### Results for crystals with the rock-salt structure that contain boron: lattice parameter a and density

Listed below are 6 crystals with the rock-salt structure that contain boron together with their lattice parameter a and density, as obtained from calculations with MACE-MPA-0 in MACE. The mean atomic mass is obtained from the formula of each compound and is therefore not an outcome of the calculations.

| crystal | mean atomic mass (u) | a (Å) | density (g/cm³) |
|---|---|---|---|
| BP | 20.9 | 4.35 | 3.38 |
| BN | 12.4 | 3.49 | 3.88 |
| TiB | 29.3 | 4.50 | 4.28 |
| BAs | 42.9 | 4.67 | 5.61 |
| ZrB | 51.0 | 4.92 | 5.69 |
| HfB | 94.7 | 4.86 | 10.97 |

Among the entries, HfB has the highest density, at 10.97 g/cm³, and BP has the lowest density, at 3.38 g/cm³. Crystals with a higher mean atomic mass tend to have a higher density as well, although the relation is not strict. The trend does not hold for all pairs. The mean atomic mass of BP is higher than that of BN (20.9 u against 12.4 u), but its density is lower (3.38 g/cm³ against 3.88 g/cm³). BP has the heavier atoms, yet it is less dense than BN. Its atoms take up more room (10.3 Å³ against 5.3 Å³ per atom), and that accounts for the difference in density. Descending one group of the periodic table in the series BN 3.88 g/cm³, BP 3.38 g/cm³, BAs 5.61 g/cm³, the density follows no uniform direction.